### Comparing longitudinal speed of sound and Young's modulus across crystals of space group C2/m

We calculated longitudinal speed of sound and Young's modulus for 15 crystals of space group C2/m. The method was MACE-MPA-0 and the program was MACE. The results are collected in the table below. Keep in mind that the mean atomic mass is fixed by the formula. It is not an outcome of the calculations.

| crystal | longitudinal speed of sound (km/s) | Young's modulus (GPa) | mean atomic mass (u) |
|---|---|---|---|
| Zr2TiSiO8 | 8.59 | 269.5 | 32 |
| LaMg2NbO6 | 6.22 | 111.2 | 38 |
| Zr3GeO8 | 7.47 | 221.3 | 40 |
| Zr2Ti3N5 | 8.15 | 322.3 | 40 |
| Y4Hf2TiSnO14 | 7.02 | 251.7 | 50 |
| Zr7HfN8 | 7.31 | 329.0 | 58 |
| HfNb5N6 | 6.81 | 259.6 | 61 |
| NiRuMo | 5.45 | 175.2 | 85 |
| MnFeNi4Pt2 | 5.31 | 252.3 | 92 |
| Cs2CuAuO2 | 2.22 | 15.6 | 93 |
| Ta4Co7Cu | 5.06 | 205.0 | 100 |
| TaWSiC | 5.42 | 248.2 | 101 |
| Hf5As5O2 | 4.25 | 132.6 | 108 |
| CuAu5Sn6 | 3.01 | 46.3 | 147 |
| Pd2Pt3 | 4.10 | 157.4 | 160 |

The highest longitudinal speed of sound in this set belongs to Zr2TiSiO8, and the lowest longitudinal speed of sound belongs to Cs2CuAuO2. Their values are 8.59 km/s and 2.22 km/s. Most crystals with a higher longitudinal speed of sound have a lower mean atomic mass. This is a tendency, not a strict rule. Zr7HfN8 and LaMg2NbO6 go against this tendency. Zr7HfN8 has the higher longitudinal speed of sound of the two (7.31 km/s and 6.22 km/s), but its mean atomic mass of 58 u is higher than that of LaMg2NbO6, which is 38 u. For the longitudinal speed of sound, a mean of 3.43 km/s holds for the 3 crystals that contain copper, and a mean of 6.34 km/s for the others. Not every crystal in this list is known to be makeable. Calculations like these do not settle that question, and some of the crystals exist only on paper.